**A table of minimum direct gaps for crystals of space group P3m1**

Using GPAW 26.7.0 with local orbitals with PBE, I calculated the minimum direct gaps of 11 crystals of space group P3m1, and these are the values. I used structures that had been relaxed beforehand with PBEsol. The mean atomic mass is not a calculated result but follows from the formula.

| crystal | minimum direct gap (eV) | mean atomic mass (u) |
|---|---|---|
| GeSiC2 | 3.166 | 31.2 |
| Al2GaP3 | 2.173 | 36.1 |
| Mg3Zn2CdS6 | 1.993 | 42.4 |
| InAlN2 | 0.978 | 42.5 |
| Zn4SeS3 | 1.679 | 54.6 |
| Zn2SeS | 1.549 | 60.4 |
| SiPbC2 | 0.472 | 64.8 |
| Mg3Zn2CdSe6 | 1.311 | 65.8 |
| MgZnTe2 | 1.468 | 86.2 |
| Mg3Zn2CdTe6 | 1.207 | 90.1 |
| Pb2TeS | 0.413 | 143.5 |

- Of all entries, GeSiC2 shows the largest minimum direct gap, at 3.166 eV, while the smallest minimum direct gap belongs to Pb2TeS, at 0.413 eV.
- The mean atomic mass and the minimum direct gap tend to run against each other: a higher mean atomic mass mostly comes with a smaller minimum direct gap.
- One exception is MgZnTe2: its mean atomic mass is higher than that of InAlN2 (86.2 u against 42.5 u), yet its minimum direct gap is larger (1.468 eV against 0.978 eV).
- The series Mg3Zn2CdS6 1.993 eV, Mg3Zn2CdSe6 1.311 eV, Mg3Zn2CdTe6 1.207 eV changes a single element down its group, and the minimum direct gap falls step by step.